Below, the table shows the maximum shift of a host atom, defect formation energy and outward shift of the neighbours of 10 point defects in crystals that contain platinum, as we calculate them with PET-OMAD-S in UPET 0.3.1.

| crystal | crystal structure | defect | max. shift of a host atom (Å) | defect formation energy (eV) | mean outward shift of neighbours (Å) |
|---|---|---|---|---|---|
| Au3Pt | Cu3Au type | Au-on-Pt antisite, cell of 32 atoms | 0.0 | -0.20 | 0.012 |
| PdPt | P4/mmm | Pt-on-Pd antisite, −0.75% biaxial strain in the (001) plane, cell of 32 atoms | 0.0 | -0.08 | 0.000 |
| TiPt | Pmma | Ti-on-Pt antisite, cell of 32 atoms | 0.1 | 0.04 | 0.047 |
| BaSrPt2Sb6 | Amm2 | Sb vacancy (site 2 of 3), cell of 29 atoms | 0.3 | 0.74 | -0.190 |
| Ga7Pt3 | Im-3m | Ga vacancy (7-fold site), cell of 39 atoms | 0.2 | 0.80 | -0.016 |
| La3Pt3Bi4 | I-43d | Pt-on-Bi antisite, cell of 40 atoms | 0.2 | 1.02 | 0.060 |
| Pt2TeSe3 | – | Pt-on-Te antisite, sheet, cell of 24 atoms | 0.3 | 1.56 | -0.158 |
| TiPt3Si4 | Pm | Pt vacancy (site 1 of 3), cell of 31 atoms | 0.2 | 1.97 | -0.085 |
| Pt2SiGe | Pmma | Pt vacancy (next to 2 Ge and 4 Si), cell of 31 atoms | 0.2 | 2.01 | -0.048 |
| PtSn | NiAs type | Sn vacancy, cell of 31 atoms | 0.1 | 2.73 | 0.048 |

As a rule, the table shows a smaller maximum shift of a host atom for crystals whose outward shift of the neighbours is larger. The trend breaks for the Pt-on-Bi antisite in La3Pt3Bi4 and the Pt-on-Pd antisite in PdPt. Although the outward shift of the neighbours of the Pt-on-Bi antisite in La3Pt3Bi4 is larger (0.060 Å, compared with 0.000 Å for the Pt-on-Pd antisite in PdPt), the maximum shift of a host atom of the Pt-on-Bi antisite in La3Pt3Bi4 is larger (0.2 Å, compared with 0.0 Å).

Likewise, the Sn vacancy in PtSn does not follow the tendency when we compare it with the Au-on-Pt antisite in Au3Pt. Its outward shift of the neighbours is larger, 0.048 Å against 0.012 Å, but its maximum shift of a host atom is larger, 0.1 Å against 0.0 Å. The largest outward shift of the neighbours we find is that of the Pt-on-Bi antisite in La3Pt3Bi4, 0.060 Å, and the smallest outward shift of the neighbours is that of the Sb vacancy in BaSrPt2Sb6, -0.190 Å. All defects here are neutral. Their energies refer to atoms exchanged with the pure elements.